Crystals that contain oxygen: density and mean nearest-neighbour distance

The following table gives density and mean nearest-neighbour distance for 15 crystals that contain oxygen. The values were obtained from PET-OMAD-S+D3(BJ) calculations performed with UPET. The mean atomic mass requires no calculation beyond the formula and is given for reference.

```
crystal           structure  mean atomic mass (u)  density (g/cm³)  mean nearest-neighbour distance (Å)
Bi2S2O               P4/nmm                   100            7.994                                2.482
SrSnO3     cubic perovskite                    51            6.435                                2.184
Ba2HfTiO6            P4/mmm                    60            7.502                                2.153
BaZr2PbO6              Amm2                    62            7.256                                2.152
NaTaO3                 Pnma                    50            7.270                                2.051
HfO2                 Pca2_1                    70           10.832                                2.047
BaTi2PbO6              Amm2                    54            7.297                                2.030
TiSn3O8               I-42m                    44            6.816                                1.957
Bi2SeO5                Aem2                    72            7.850                                1.944
Li2TaNbO6                R3                    38            6.229                                1.919
ScInCu2O4              C2/m                    44            5.666                                1.889
Li8SiSnO8              Amm2                    18            3.252                                1.825
TaVO5                Pmc2_1                    45            4.989                                1.767
Ag2SO4                 Fddd                    45            5.673                                1.728
V2O5                 P2_1/m                    26            3.943                                1.691
```

- In terms of mean nearest-neighbour distance, Bi2S2O (2.482 Å) and V2O5 (1.691 Å) mark the two ends of the range.
- Crystals with a larger mean nearest-neighbour distance tend to have a higher density as well.
- The tendency does not hold for SrSnO3 compared with Bi2SeO5. Although the mean nearest-neighbour distance of SrSnO3 is larger, 2.184 Å as opposed to 1.944 Å, its density of 6.435 g/cm³ is lower than the 7.850 g/cm³ of Bi2SeO5.
- HfO2 (mean nearest-neighbour distance 2.047 Å, density 10.832 g/cm³) and BaTi2PbO6 (mean nearest-neighbour distance 2.030 Å, density 7.297 g/cm³) are nearly matched in the first property and distinct in the second.

These results do not indicate whether each crystal can actually be prepared. Some of the crystals exist only in calculations.